# Table of volume per atom and formation energy for crystals that contain tungsten

Calculated volume per atom and formation energy are given below for 12 crystals that contain tungsten. All values were obtained with PBEsol using VASP 6.6.1.

```
crystal                   volume per atom (Å³)  formation energy (eV/atom)
Ta3VW2C6 (P-6)                            11.1                      -0.021
Ta2Co9W (R3m)                             11.4                      -0.234
W2MoN3 (P-62c)                            10.0                      -0.388
CrW2Mo5N8 (Pm)                             9.7                      -0.581
VWN2 (P4/mmm)                              9.4                      -0.582
TiRuWN3 (Pm)                               9.9                      -0.624
KAgWCl6 (F-43m)                           23.8                      -0.893
V2WN3 (P-62c)                              9.0                      -1.128
CrWO6 (Cmmm)                              13.8                      -1.744
VWO4 (I-4m2)                              10.2                      -2.190
NaWO3 (cubic perovskite)                  11.7                      -2.198
Ti3WO8 (Cmmm)                             10.6                      -2.837
```

KAgWCl6 has the largest volume per atom in the table, at 23.8 Å³, while V2WN3 has the smallest, at 9.0 Å³. Knowing the volume per atom of a crystal in this set gives little indication of its formation energy. Among the 5 crystals that contain nitrogen, the volume per atom averages 9.6 Å³. Among the remaining crystals it averages 13.2 Å³. Although the volume per atom is nearly equal for W2MoN3 and VWO4 (10.0 Å³ against 10.2 Å³), their formation energy differs markedly: -0.388 eV/atom against -2.190 eV/atom.

It should be borne in mind that such calculations do not establish whether all of these crystals can be made. Some are only on paper.